Distance to the site's neighbours and change in volume per atom for a set of point defects in crystals that contain copper

We calculated the distance to the site's neighbours and change in volume per atom of 9 point defects in crystals that contain copper with PBE, using VASP 6.6.1, and collected the results in the table below.

```
crystal	crystal structure	defect	mean distance to neighbours (Å)	change in volume (%)
YCu4Au	F-43m	Hf-doped, cell of 24 atoms	2.929	-1.9
Ni4CuAgSn2	R-3m	25% Mn	2.874	3.9
Cu3Sn2Bi	P-3m1	8.33% As	2.642	-0.8
Cu	fcc	Pd-doped, cell of 27 atoms	2.608	1.3
Al3NiCu	P3m1	Co-doped, cell of 30 atoms	2.555	-0.2
LaCuSbO	P4/nmm	12.5% Ge	2.414	-2.4
ZnCuO2	P3m1	25% Y	2.150	6.6
InCuO2	R-3m	Ge-doped, cell of 28 atoms	1.983	-2.0
CuO	P4_2/mmc	6.25% N	1.917	-0.4
```

The distance to the site's neighbours and the change in volume per atom appear unrelated in this table, at least in any clear way. The change in volume per atom is largest for ZnCuO2 with 25% Y (6.6 %) and smallest for LaCuSbO with 12.5% Ge (-2.4 %).